Calculations with HSE06 in the unnamed plane-wave code give the minimum direct gaps of the 11 crystals that contain fluorine listed below. The structures used here come from an earlier relaxation with r2SCAN. The mean atomic mass in the table follows from the formula alone and needs no calculation.

```
crystal                    mean atomic mass (u)  minimum direct gap (eV)
ZnIn2F4 (I4/mmm)                             53                      3.5
In2CdF4 (I4/mmm)                             60                      3.6
Ba2CuO2F (R-3m)                              65                      3.9
ZrIn2F6 (C2/m)                               48                      3.9
NbGaF6 (R-3)                                 35                      4.4
ZnTlF3 (cubic perovskite)                    65                      5.2
CdF2 (fluorite)                              50                      5.8
RbZnF3 (cubic perovskite)                    42                      7.7
KZnF3 (cubic perovskite)                     32                      8.1
ZrZnF6 (R-3)                                 34                      8.7
CaF2 (fluorite)                              26                      9.7
```

Crystals with a larger minimum direct gap mostly have a lower mean atomic mass. Compare Ba2CuO2F with ZnIn2F4: a larger minimum direct gap for Ba2CuO2F (3.9 eV against 3.5 eV) comes with a higher mean atomic mass (65 u against 53 u).